Longitudinal speed of sound, formation energy, lattice parameter c and Debye temperature for a set of crystals of space group C222_1

In this exercise we examine 9 crystals of space group C222_1. The table reports their longitudinal speed of sound, formation energy, lattice parameter c and Debye temperature, each calculated with PET-MAD-S 1.6 as implemented in UPET.

<table>
<tr><th>crystal</th><th>longitudinal speed of sound (km/s)</th><th>formation energy (eV/atom)</th><th>c (Å)</th><th>elastic Debye temperature (K)</th></tr>
<tr><td>Al3AsP2</td><td>6.90</td><td>-0.6917</td><td>5.54</td><td>474.9</td></tr>
<tr><td>Si2Ge3Sn</td><td>5.11</td><td>0.0435</td><td>5.74</td><td>338.9</td></tr>
<tr><td>In3SbP2</td><td>4.24</td><td>-0.2917</td><td>6.10</td><td>249.2</td></tr>
<tr><td>AlGa2Sb2As</td><td>4.45</td><td>-0.3202</td><td>5.99</td><td>282.7</td></tr>
<tr><td>BaSrSi4</td><td>5.03</td><td>-0.4267</td><td>6.62</td><td>323.2</td></tr>
<tr><td>AlGa2AsN2</td><td>6.70</td><td>-0.5040</td><td>4.89</td><td>520.4</td></tr>
<tr><td>BaCaSi4</td><td>5.22</td><td>-0.3950</td><td>6.50</td><td>329.7</td></tr>
<tr><td>Si4GeSn</td><td>6.03</td><td>0.0848</td><td>5.66</td><td>406.0</td></tr>
<tr><td>AlGaInSb2P</td><td>4.40</td><td>-0.2938</td><td>6.04</td><td>270.7</td></tr>
</table>

The highest Debye temperature in the table belongs to AlGa2AsN2 (520.4 K), the lowest to In3SbP2 (249.2 K). A higher longitudinal speed of sound is generally accompanied by a higher Debye temperature in this table. Consider, as a counterexample, Al3AsP2 and AlGa2AsN2. The longitudinal speed of sound is 6.90 km/s for Al3AsP2 and 6.70 km/s for AlGa2AsN2, whereas the Debye temperature is 474.9 K and 520.4 K, so the Debye temperature of Al3AsP2 is lower despite its higher longitudinal speed of sound.